# A table of computed formation energy, mean nearest-neighbour distance and density for crystals that contain titanium

This table gives computed formation energy, mean nearest-neighbour distance and density for 17 crystals that contain titanium. The calculations used PET-OMAD-S as implemented in UPET. The mean atomic mass column requires no calculation. The formula alone determines it.

| crystal | structure | formation energy (eV/atom) | mean atomic mass (u) | mean nearest-neighbour distance (Å) | density (g/cm³) |
|---|---|---|---|---|---|
| Rb4TiSe4 | P-43m | -1.16 | 78.40 | 2.84 | 3.681 |
| TiC | zinc blende | -0.12 | 29.94 | 2.03 | 3.867 |
| HfTi2SiS8 | Pmma | -1.09 | 46.57 | 2.36 | 4.032 |
| Ti2SnPbS6 | P4/mmm | -0.78 | 61.40 | 2.54 | 4.932 |
| TiAlGa | I4_1md | -0.48 | 48.19 | 2.67 | 5.243 |
| Ti2CN | Cmmm | -1.50 | 30.44 | 2.11 | 5.289 |
| Ti2Ge | Fd-3m | -0.05 | 56.12 | 2.51 | 5.331 |
| Ti2SiGe | Pmmm | -0.57 | 49.11 | 2.62 | 5.504 |
| HfTi3Si4 | Pmmm | -0.58 | 54.30 | 2.61 | 6.040 |
| TiTaSi4 | C2/m | -0.55 | 56.86 | 2.49 | 6.627 |
| Ti4NbW2MoSi8 | Amm2 | -0.43 | 60.79 | 2.58 | 6.936 |
| TiAsTe | Immm | -0.75 | 83.46 | 2.70 | 7.043 |
| Ti2Nb5 | C2/m | 0.02 | 80.04 | 2.77 | 7.742 |
| HfTi3N4 | P4/mmm | -1.94 | 47.26 | 2.09 | 7.915 |
| HfTi2Nb3N6 | Pmm2 | -1.58 | 53.08 | 2.15 | 8.548 |
| Hf2Ti3N5 | Immm | -1.93 | 57.06 | 2.14 | 9.283 |
| TiZnRh2 | Heusler | -0.77 | 79.77 | 2.60 | 9.749 |

At 2.84 Å, Rb4TiSe4 shows the largest mean nearest-neighbour distance of the set. TiC shows the smallest, with 2.03 Å. Crystals with a larger mean nearest-neighbour distance tend to have a higher mean atomic mass. The trend is not strict. Compare TiAlGa with Hf2Ti3N5. The mean nearest-neighbour distance is larger for TiAlGa (2.67 Å against 2.14 Å). The mean atomic mass is lower for TiAlGa (48.19 u against 57.06 u). A similar mean nearest-neighbour distance does not imply a similar mean atomic mass here. Ti2CN and Hf2Ti3N5 have mean nearest-neighbour distances of 2.11 Å and 2.14 Å but mean atomic masses of 30.44 u and 57.06 u.

These calculations do not show whether all of these crystals can be made. Some exist only on paper.